Calculated gap between filled and empty levels and defect formation energy of point defects in crystals that contain carbon

I ran PBE calculations in CP2K 2026.2 for 12 point defects in crystals that contain carbon, and the table gives the resulting gap between filled and empty levels and defect formation energy.

```
crystal    crystal structure                                               defect  gap between filled and empty levels (eV)  defect formation energy (eV)
Si3GeC2                   C2            C vacancy (site 2 of 3), cell of 35 atoms                                       0.1                          -1.3
In2CS                    R3m                          C vacancy, cell of 27 atoms                                       0.0                          -0.9
K2PtC2                 P-3m1                     O interstitial, cell of 31 atoms                                       0.3                          -0.6
Si3Ge3SnC                R3m                         Ge vacancy, cell of 31 atoms                                       0.0                           0.8
MgCO3                   R-3c                    Li interstitial, cell of 41 atoms                                       1.3                           1.4
Si5Ge3C2                  C2           Si vacancy (site 2 of 3), cell of 29 atoms                                       0.0                           2.0
SiSnC2                  P3m1  C vacancy (next to 3 Si and 1 Sn), cell of 31 atoms                                       1.3                           2.0
Si5PbC6                 P3m1            C vacancy (site 3 of 6), cell of 35 atoms                                       0.0                           2.6
Si6GeC5                 P31m     Ge-on-C antisite (site 1 of 2), cell of 36 atoms                                       0.8                           3.8
SiC                      R3m           Si vacancy (site 1 of 5), cell of 39 atoms                                       0.5                           6.3
Si2SnC3                   Cm           Si vacancy (site 1 of 4), cell of 23 atoms                                       0.0                           6.3
Si3Pb2C5                  C2                    Pb interstitial, cell of 31 atoms                                       0.3                           8.9
```

In this set of crystals, the defect formation energy and the gap between filled and empty levels do not appear to be related in any clear way. All defects considered are neutral. Their energies are given for atoms exchanged with the pure elements.